Below are the volume per atom, formation energy, effective electron mass and minimum direct gap of 9 crystals of space group C2. All values were calculated with r2SCAN in the unnamed code.

\begin{tabular}{lrrrr}
\hline
crystal & volume per atom (Å³) & formation energy (eV/atom) & electron mass (mₑ) & minimum direct gap (eV) \\
\hline
Zn2Cd3Sn3O8 & 14.99 & -1.235 & 0.910 & 1.28 \\
Al2Ag2TeSe3 & 26.07 & -0.657 & 0.159 & 1.69 \\
Sc4AlInN6 & 11.10 & -1.607 & 0.430 & 2.09 \\
Ge4Se7S & 27.72 & -0.323 & 1.143 & 2.32 \\
Al2Ag2SeS3 & 22.01 & -0.883 & 0.223 & 2.32 \\
Si4Se7S & 25.96 & -0.537 & 0.512 & 2.95 \\
Li4ZrCO6 & 10.91 & -2.347 & 1.511 & 5.00 \\
LaScSi2O7 & 12.75 & -3.442 & 2.145 & 5.42 \\
Si2GeCO8 & 11.69 & -2.133 & 0.590 & 5.53 \\
\hline
\end{tabular}

The formation energy of Ge4Se7S, -0.323 eV/atom, is the highest value in the table, and that of LaScSi2O7, -3.442 eV/atom, is the lowest. As a tendency, the volume per atom increases with the formation energy, so crystals with a higher formation energy mostly show a larger volume per atom. Sc4AlInN6 goes against this tendency: its formation energy is higher than that of LaScSi2O7 (-1.607 eV/atom against -3.442 eV/atom), yet its volume per atom is smaller (11.10 Å³ against 12.75 Å³).